Calculated band gap, mean nearest-neighbour distance and Young's modulus of 9 crystals of space group Immm that contain oxygen are given below. Method: r2SCAN. Program: unnamed code.

\begin{tabular}{lrrr}
\hline
crystal & band gap (eV) & mean nearest-neighbour distance (Å) & Young's modulus (GPa) \\
\hline
ZrHf2Si4SnO16 & 2.77 & 1.840 & 351 \\
SiGeSn2O8 & 2.33 & 1.857 & 324 \\
Li2PtO2 & 2.09 & 1.955 & 124 \\
Ti2GeSnO8 & 2.02 & 1.926 & 294 \\
Li2Ag2SO & 1.46 & 2.079 & 24 \\
Li2NiO2 & 1.21 & 1.900 & 148 \\
HfVSn2O8 & 0.71 & 1.993 & 268 \\
Ir3RuO8 & 0.00 & 1.953 & 291 \\
IrRu3O8 & 0.00 & 1.940 & 288 \\
\hline
\end{tabular}

Young's modulus: maximum 351 GPa (ZrHf2Si4SnO16), minimum 24 GPa (Li2Ag2SO). In most cases, the larger the mean nearest-neighbour distance, the lower the Young's modulus.

The tendency does not hold for Ir3RuO8 and Li2NiO2. Although the mean nearest-neighbour distance of Ir3RuO8 (1.953 Å) is larger than that of Li2NiO2 (1.900 Å), its Young's modulus (291 GPa) is higher than that of Li2NiO2 (148 GPa). Similar mean nearest-neighbour distance, different Young's modulus: Li2PtO2 (1.955 Å, 124 GPa) and Ir3RuO8 (1.953 Å, 291 GPa).